# Computed density, volume per atom and formation energy of selected crystals of space group P4/nmm that contain sulfur

For 11 crystals of space group P4/nmm that contain sulfur, we calculated the density, volume per atom and formation energy with PET-MAD-S 1.6, using UPET 0.3.1, and collect the results in the following table. The mean atomic mass in the table is not a result of the calculations. It follows directly from the chemical formula.

\begin{tabular}{lrrrr}
\hline
crystal & density (g/cm³) & volume per atom (Å³) & formation energy (eV/atom) & mean atomic mass (u) \\
\hline
Zn2SeS & 5.7 & 17.53 & -0.6179 & 60 \\
LaSF & 5.5 & 19.12 & -3.5024 & 63 \\
Ge2SeS & 4.7 & 22.44 & -0.1660 & 64 \\
RbLiS & 2.9 & 23.54 & -1.4144 & 41 \\
RbAgS & 4.9 & 25.60 & -0.7664 & 75 \\
Sn2SeS & 5.3 & 27.37 & -0.4278 & 87 \\
RbNaS & 2.8 & 27.58 & -1.3095 & 47 \\
Pb2SeS & 7.7 & 28.16 & -0.6898 & 131 \\
WS3 & 4.1 & 28.28 & -0.1460 & 70 \\
CsRbSCl6 & 3.0 & 28.84 & -1.2421 & 51 \\
CsNaS & 3.5 & 29.90 & -1.3192 & 63 \\
\hline
\end{tabular}

In most cases, a higher mean atomic mass goes together with a higher density. The trend does not hold for WS3 and Zn2SeS. Although WS3 has the higher mean atomic mass of the two (70 u against 60 u), its density is lower than that of Zn2SeS (4.1 g/cm³ against 5.7 g/cm³).

WS3 is less dense than Zn2SeS despite its heavier atoms. The reason is the volume per atom, 28.28 Å³ compared with 17.53 Å³, and because density is mean atomic mass divided by this volume, nothing else is needed to explain it. The tendency is broken again by RbAgS and LaSF. For RbAgS we find a higher mean atomic mass than for LaSF, namely 75 u against 63 u, and yet a density of 4.9 g/cm³, which is lower than the 5.5 g/cm³ found for LaSF. The atoms of RbAgS are heavier on average, yet it is less dense than LaSF. They occupy more space (25.60 Å³ against 19.12 Å³ per atom), and density is mean atomic mass over volume per atom. The density increases at each step of the series Ge2SeS 4.7 g/cm³, Sn2SeS 5.3 g/cm³, Pb2SeS 7.7 g/cm³, in which one element moves down its group while the rest stays the same.